Computed gap between filled and empty levels and defect formation energy of point defects in crystals that contain selenium

Here you will find calculated values of the gap between filled and empty levels and defect formation energy for 15 point defects in crystals that contain selenium. The calculations were done with PBEsol in Quantum ESPRESSO.

| crystal | crystal structure | defect | gap between filled and empty levels (eV) | defect formation energy (eV) |
|---|---|---|---|---|
| WTeSe | – | Te vacancy, sheet, cell of 35 atoms | 1.10 | 1.86 |
| Ge2Sb2Se5 | – | Se vacancy (next to 3 Ge and 3 Sb), sheet, cell of 35 atoms | 0.00 | 2.03 |
| Zn6TeSe3S2 | P3m1 | S-on-Se antisite (site 1 of 3), cell of 36 atoms | 0.23 | −0.28 |
| Cd2SeS | R3m | Cd vacancy (next to 3 S and 1 Se), cell of 27 atoms | 0.00 | 3.64 |
| Ga2Tl2Te3Se | Fmm2 | Te vacancy (site 2 of 2), cell of 31 atoms | 0.23 | 1.85 |
| NaAl3H6Se2O14 | R-3m | H vacancy, cell of 25 atoms | 0.57 | 3.22 |
| Hg4Te3Se | P-43m | Se-on-Te antisite, cell of 32 atoms | 0.00 | −0.12 |
| Se | P3_121 | H interstitial, cell of 28 atoms | 0.00 | 0.96 |
| Zn3SeS2 | R3m | Zn vacancy (site 1 of 6), cell of 35 atoms | 0.00 | 3.77 |
| Mg5ZnCdSe7 | Imm2 | Cd interstitial, cell of 29 atoms | 0.00 | 2.20 |
| Mg6Te4SeS | C2/m | Mg vacancy (site 1 of 2), cell of 35 atoms | 0.00 | 2.75 |
| BaCu2Se2 | I4/mmm | Cu-on-Se antisite, cell of 25 atoms | 0.00 | 3.10 |
| Zn4CdTeSe4 | R3m | Se vacancy (site 1 of 4), cell of 29 atoms | 0.00 | 2.95 |
| ZnCdSeS | R3m | S vacancy, cell of 27 atoms | 1.80 | 2.46 |
| Hg3Te2Se | P3m1 | H interstitial, cell of 25 atoms | 0.00 | 0.76 |

Comparing the defect formation energy with the gap between filled and empty levels across the table, no clear pattern appears. The defect formation energy hardly separates the Te vacancy in WTeSe (1.86 eV) from the Te vacancy in Ga2Tl2Te3Se (1.85 eV), whereas the gap between filled and empty levels does: 1.10 eV for the Te vacancy in WTeSe and 0.23 eV for the Te vacancy in Ga2Tl2Te3Se.

The energies listed are for neutral defects. Atoms added or removed are exchanged with the pure elements.